Density and volume per atom in crystals of three elements

The density and volume per atom of 11 crystals of three elements were calculated with LDA, using VASP, and are collected in the table. The mean atomic mass follows from the formula alone and was not calculated.

| crystal | structure | density (g/cm³) | volume per atom (Å³) | mean atomic mass (u) |
|---|---|---|---|---|
| GaGeTe | R-3m | 5.64 | 26.51 | 90 |
| Rb2PdC2 | P-3m1 | 4.11 | 24.38 | 60 |
| SnSeS | P3m1 | 5.46 | 23.28 | 77 |
| Na2BrCl | R-3m | 3.00 | 22.32 | 40 |
| LiTlS2 | P-4m2 | 5.15 | 22.19 | 69 |
| Rb2NbF6 | Fm-3m | 4.32 | 16.13 | 42 |
| SrZrO3 | cubic perovskite | 5.47 | 13.77 | 45 |
| Na2MoO4 | spinel | 3.88 | 12.60 | 29 |
| BaTiO3 | R3m | 6.24 | 12.42 | 47 |
| MgAl2C2 | P-3m1 | 3.07 | 11.06 | 20 |
| ScHO2 | R-3m | 3.34 | 9.70 | 19 |

Among the entries, the highest density belongs to BaTiO3, at 6.24 g/cm³, and the lowest to Na2BrCl, at 3.00 g/cm³. For the majority of entries, a higher mean atomic mass is accompanied by a higher density. The tendency does not hold for SnSeS relative to BaTiO3: with 77 u against 47 u, SnSeS has the higher mean atomic mass, but its density of 5.46 g/cm³ is lower than that of BaTiO3, 6.24 g/cm³. Density equals the mean atomic mass divided by the volume per atom. For SnSeS the heavier atoms are more than offset by the larger volume per atom, 23.28 Å³ against 12.42 Å³ for BaTiO3, so SnSeS is the less dense of the two.